## Results for point defects in crystals that contain copper: distance to the site's neighbours, maximum gap near the Fermi level and change in volume per atom

We calculated the distance to the site's neighbours, maximum gap near the Fermi level and change in volume per atom of 20 point defects in crystals that contain copper with PBEsol, using the unnamed plane-wave code, and collect the values below.

```
crystal     crystal structure                      defect  mean distance to neighbours (Å)  max. gap near the Fermi level (eV)  change in volume (%)
CuInS2                  I-42d                    12.5% Li                            2.392                                 0.3                -1.601
CdCu2SiS4              Pmn2_1  Zn-doped, cell of 32 atoms                            2.358                                 1.1                -1.488
Cu2O                    Pn-3m                       25% N                            1.798                                 0.8                -0.875
CdCu2GeSe4              I-42m  Al-doped, cell of 32 atoms                            2.401                                 0.3                -0.304
ZnCu2GeS4              Pmn2_1  Ga-doped, cell of 32 atoms                            2.280                                 0.6                 0.009
SrCuSeF                P4/nmm                      25% Na                            2.312                                 1.4                 0.123
BaYCuS3                  Cmcm  Zn-doped, cell of 36 atoms                            2.331                                 1.1                 0.492
ZnCu2SiSe4             Pmn2_1                    12.5% Cd                            2.617                                 0.5                 0.715
NbCu3S4                 P-43m                      25% Cl                            2.750                                 0.7                 0.761
Cu2SiS3                Cmc2_1  As-doped, cell of 36 atoms                            2.312                                 0.9                 0.936
CuBS2                   I-42d  Ag-doped, cell of 40 atoms                            2.398                                 1.6                 1.410
ZnCu2SiS4              Pmn2_1  Cd-doped, cell of 32 atoms                            2.500                                 1.3                 1.598
CuScO2               P6_3/mmc  Se-doped, cell of 32 atoms                            2.253                                 1.7                 1.678
CuSbS2                   Pnma  Pt-doped, cell of 32 atoms                            2.444                                 0.3                 2.027
CuBC4N4                 P-43m   P-doped, cell of 40 atoms                            1.544                                 2.8                 2.632
GaCuTe2                 I-42d                      25% Ag                            2.700                                 0.3                 2.813
InCuO2                   R-3m                     12.5% S                            2.119                                 0.5                 3.205
Cu2AgPS4                I-42m  Cd-doped, cell of 32 atoms                            2.503                                 0.9                 3.365
BaScCuSe3                Cmcm                    16.7% Pb                            2.775                                 0.6                 3.628
CuPN2                   I-42d                      25% Ge                            2.333                                 0.6                26.006
```

The change in volume per atom spans from -1.601 % for CuInS2 with 12.5% Li to 26.006 % for CuPN2 with 25% Ge. Across the table, the distance to the site's neighbours and the change in volume per atom vary without a clear connection. With distances to the site's neighbours of 2.358 Å and 2.333 Å, Zn-doped CdCu2SiS4 and CuPN2 with 25% Ge are close in distance to the site's neighbours. Their changes in volume per atom differ clearly, at -1.488 % and 26.006 %.